## Crystals of space group Pmm2: band gap and mean nearest-neighbour distance

This data set holds 13 crystals of space group Pmm2 with their band gap and mean nearest-neighbour distance, all calculated with PW91 using SIESTA.

```
crystal     band gap (eV)  mean nearest-neighbour distance (Å)
SrHgPBr              0.81                               2.7978
Sr2TiSnO6            1.96                               2.1139
Sr2NbBiO6            1.50                               2.1106
CoAg2Sn              0.00                               2.7207
GaIn3Sb3As           0.00                               2.7652
W2SiGe               0.00                               2.5508
KScHf2O6             3.62                               2.0764
BaZr2SnO6            2.97                               2.1803
LiHf2InO6            1.96                               2.0258
LiHf2GaO6            1.53                               2.0100
ZrTi2SnO8            2.31                               1.9890
Si5Ge8Pb3            0.00                               2.5333
LiHf2AlO6            2.20                               1.9821
```

In most pairs of crystals, the one with the larger band gap had the smaller mean nearest-neighbour distance. An example that did not follow was BaZr2SnO6 against LiHf2GaO6. The band gap was 2.97 eV for BaZr2SnO6 and 1.53 eV for LiHf2GaO6, yet the mean nearest-neighbour distance of BaZr2SnO6 (2.1803 Å) was larger than that of LiHf2GaO6 (2.0100 Å). Averaged over the 8 crystals that contain oxygen, the band gap was 2.26 eV. For the remaining crystals the mean was 0.16 eV.

Calculations of this kind do not show whether a crystal can be made, and some of the crystals here exist only on paper.